We calculated the lattice parameter a, formation energy and density of states near the Fermi level of 10 crystals of space group P-6m2 that contain nitrogen. The method was LDA. The calculations ran in SIESTA.

| crystal | a (Å) | formation energy (eV/atom) | DOS within 0.2 eV of the Fermi level (states/eV per atom) |
|---|---|---|---|
| CuAgN | 3.2336 | 0.3938 | 0.39 |
| CuSiN2 | 3.0594 | −0.0154 | 0.25 |
| TaNb2CN2 | 2.9484 | −1.3215 | 0.39 |
| Ga2PN | 3.6463 | 0.2434 | 0.06 |
| TiBPN | 3.2711 | −0.8388 | 0.25 |
| Nb2VCN2 | 2.8905 | −1.2368 | 0.41 |
| Nb2MoCN2 | 2.9221 | −1.0850 | 0.31 |
| Ta2NbN3 | 2.9129 | −1.8027 | 0.08 |
| Zr3HfN4 | 3.1364 | −2.3950 | 0.28 |
| AgHgN | 3.8499 | 0.5823 | 0.10 |

As a rule, a larger lattice parameter a goes with a higher formation energy in this table. The tendency does not hold for Zr3HfN4 and Nb2VCN2. The lattice parameter a of Zr3HfN4 is 3.1364 Å, that of Nb2VCN2 is 2.8905 Å. The formation energy of Zr3HfN4 is −2.3950 eV/atom, that of Nb2VCN2 is −1.2368 eV/atom, so it is lower for Zr3HfN4.

These calculations do not settle whether each crystal can be made. Several may exist only on paper.